Below are the formation energy, density and effective electron mass for 10 crystals of four elements. All values are my own calculations, done with PBEsol in VASP 6.6.1.

| crystal | formation energy (eV/atom) | density (g/cm³) | electron mass (mₑ) |
|---|---|---|---|
| Hf4CoIr3Sb4 (P-43m) | −0.875 | 12.8 | 1.8 |
| Cs2Sr2Br3Cl3 (P-4m2) | −2.217 | 3.4 | 0.4 |
| Bi4INO4 (C2/m) | −0.736 | 9.4 | 0.2 |
| CsRb3I2Br2 (I4mm) | −1.733 | 4.3 | 0.3 |
| Ba2Zr3SnO9 (P4/mmm) | −3.088 | 6.2 | 1.0 |
| Na5Li3HfO6 (R3) | −1.964 | 3.9 | 0.5 |
| Ga4CdSnO8 (F-43m) | −1.671 | 6.3 | 0.7 |
| Zn4AlGaO7 (P6_3/mmc) | −1.870 | 5.5 | 0.2 |
| Zr4Co4BiSb3 (P-43m) | −0.741 | 8.8 | 1.7 |
| Rb2NaBiF6 (P4/mmm) | −2.592 | 4.5 | 0.5 |

Of all entries, Bi4INO4 comes out with the highest formation energy (−0.736 eV/atom). The lowest formation energy is that of Ba2Zr3SnO9, at −3.088 eV/atom. As a rule in this table, a higher density goes together with a higher formation energy.

Ba2Zr3SnO9 and CsRb3I2Br2 go against this. Ba2Zr3SnO9 has the higher density of the two, 6.2 g/cm³ compared with 4.3 g/cm³, but its formation energy, −3.088 eV/atom, is lower than the −1.733 eV/atom of CsRb3I2Br2. Similar density does not mean similar formation energy here: Ba2Zr3SnO9 (6.2 g/cm³, −3.088 eV/atom) and Ga4CdSnO8 (6.3 g/cm³, −1.671 eV/atom).